We calculate the density of states near the Fermi level, work function and surface energy of 9 films with (100) faces that contain silicon with PBE in Quantum ESPRESSO and collect the values in the table below.

| crystal | crystal structure | film | DOS within 0.2 eV of the Fermi level (states/eV per atom) | work function (eV) | surface energy (J/m²) |
|---|---|---|---|---|---|
| TaSiAs(100) | P4/nmm | 8.8 Å | 0.50 | 4.57 | 1.874 |
| Zr3Si2(100) | P4/mbm | 10.7 Å | 1.00 | 3.54 | 2.235 |
| Zr2Si3Ge(100) | C2 | 4.5 Å | 0.59 | 3.91 | 1.331 |
| TaIrSi2(100) | Pmn2_1 | 6.2 Å | 0.64 | 4.60 | 1.312 |
| ZrHfSi4(100) | Pmma | 3.7 Å | 0.60 | 4.24 | 1.564 |
| WSi2(100) | I4/mmm | 8.1 Å | 0.58 | 4.98 | 2.664 |
| LaRuSi3(100) | I4mm | 6.4 Å | 0.51 | 3.98 | 1.269 |
| WSiGe(100) | I4mm | 6.6 Å | 0.76 | 4.85 | 2.265 |
| LaIrSi3(100) | I4mm | 4.3 Å | 0.66 | 4.11 | 1.299 |

The density of states near the Fermi level peaks at 1.00 states/eV per atom for Zr3Si2(100) and bottoms out at 0.50 states/eV per atom for TaSiAs(100). Knowing the work function tells us little about the density of states near the Fermi level here.